Band gap, ionisation energy and electron affinity for single layers that contain sulfur: calculated values

Below, the band gap, ionisation energy and electron affinity are listed for 18 single layers that contain sulfur. These values were obtained from calculations with r2SCAN in VASP 6.6.1. The crystal structures had been relaxed with PBEsol before these calculations were made.

| crystal | band gap (eV) | ionisation energy (eV) | electron affinity (eV) |
|---|---|---|---|
| Bi4Sb2S9 | 0.954 | 6.1 | 5.1 |
| HfSn3Se3S5 | 0.742 | 6.5 | 5.7 |
| ZrTiSnS6 | 1.028 | 6.6 | 5.6 |
| In4Se5S | 0.720 | 6.5 | 5.8 |
| As2S3 | 2.256 | 5.9 | 3.6 |
| Hf3SnS8 | 0.494 | 6.8 | 6.3 |
| Bi2Sb2Te5S | 0.877 | 5.2 | 4.3 |
| CrPS4 | 1.255 | 6.1 | 4.8 |
| HfSn3Se6S2 | 0.592 | 6.4 | 5.8 |
| Hf3Se2S4 | 1.072 | 6.1 | 5.0 |
| Zr8TeSe3S12 | 0.772 | 6.0 | 5.3 |
| HfSn3Se2S6 | 0.928 | 6.7 | 5.8 |
| Ge3Se2S4 | 0.281 | 5.9 | 5.6 |
| Zr3SnS8 | 0.397 | 6.8 | 6.4 |
| PtSnS4 | 1.487 | 6.4 | 4.9 |
| PdPtTe2S2 | 1.302 | 5.1 | 3.8 |
| GaBiS3 | 1.619 | 6.3 | 4.7 |
| HfPtS4 | 1.092 | 6.3 | 5.2 |

The band gap ranges from 0.281 eV for Ge3Se2S4 to 2.256 eV for As2S3. A tendency can be seen for the band gap to be smaller where the electron affinity is larger.

An exception is seen with HfPtS4 and Bi2Sb2Te5S: HfPtS4 has the larger electron affinity (5.2 eV against 4.3 eV), yet its band gap (1.092 eV) is larger than that of Bi2Sb2Te5S (0.877 eV). For the 7 crystals that contain selenium, the mean band gap is 0.730 eV. For the remaining ones, it is 1.160 eV.